**Computed Poisson's ratio, band gap and elastic constant C11 for crystals that contain lanthanum**

Below are Poisson's ratio, band gap and elastic constant C11 of 9 crystals that contain lanthanum. The values come from PBE+D3(BJ) calculations run in VASP.

| crystal | structure | Poisson's ratio | band gap (eV) | C11 (GPa) |
|---|---|---|---|---|
| LaIO | P4/nmm | 0.20 | 3.20 | 106 |
| La3Pb | Cu3Au type | 0.27 | 0.00 | 67 |
| LaH2 | fluorite | 0.28 | 0.00 | 91 |
| La3In | Cu3Au type | 0.28 | 0.00 | 62 |
| LaGaTe3 | P3m1 | 0.31 | 0.33 | 52 |
| LaTeCl | P6_3mc | 0.33 | 2.22 | 62 |
| La2Se3 | R-3m | 0.33 | 1.84 | 70 |
| LaInTe3 | P3m1 | 0.34 | 0.67 | 48 |
| LaScTe3 | P3m1 | 0.41 | 0.98 | 37 |

Crystals with a higher elastic constant C11 mostly have a lower Poisson's ratio. La2Se3 and La3In break the pattern. Elastic constant C11: 70 GPa for La2Se3, 62 GPa for La3In. Poisson's ratio: 0.33 for La2Se3, 0.28 for La3In, so the Poisson's ratio of La2Se3 is higher. The 4 crystals that contain tellurium have a mean Poisson's ratio of 0.35. The others average 0.27. The highest Poisson's ratio in the table belongs to LaScTe3 (0.41), the lowest to LaIO (0.20). PBE+D3(BJ) tends to give band gaps below the measured values.